Calculated minimum direct gap and mean nearest-neighbour distance for crystals of three elements

For 12 crystals of three elements, minimum direct gap and mean nearest-neighbour distance were calculated with LDA in SIESTA. The table sums up what came out. Keep in mind that the mean atomic mass is taken from the formula rather than calculated.

```
crystal,structure,minimum direct gap (eV),mean atomic mass (u),mean nearest-neighbour distance (Å)
TiSiO4,Pmma,3.4,23,1.671
Sc2AlN3,C2/c,1.4,26,2.112
NaScS2,R-3m,2.3,33,2.614
LiMgAs,half-Heusler,1.8,35,2.648
ZnAgF3,cubic perovskite,2.2,46,2.120
GaB2As3,P3m1,0.6,53,2.120
HfSn2O6,I4/mmm,0.9,57,2.185
GaIn3S4,Cm,0.8,68,2.443
GaIn2Se3,P1,0.3,89,2.514
CdHgS2,R3m,0.2,94,2.508
WSeS,P-6m2,1.1,98,2.466
CdPb3S4,R-3m,0.5,108,2.848
```

Sorting by minimum direct gap mostly sorts by mean atomic mass in reverse: crystals with a larger minimum direct gap generally show a lower mean atomic mass. WSeS and GaB2As3 are a case where it does not hold. WSeS has 1.1 eV for minimum direct gap and GaB2As3 has 0.6 eV, yet the mean atomic mass of WSeS is higher, at 98 u against 53 u. The same kind of exception shows up for ZnAgF3 and Sc2AlN3. Although ZnAgF3 has the larger minimum direct gap of the two (2.2 eV vs. 1.4 eV), its mean atomic mass of 46 u is higher than the 26 u of Sc2AlN3. TiSiO4 comes out on top for minimum direct gap with 3.4 eV, while CdHgS2 sits at the bottom with 0.2 eV. Averaged over the 3 crystals that contain gallium, the minimum direct gap is 0.6 eV. The others average 1.5 eV.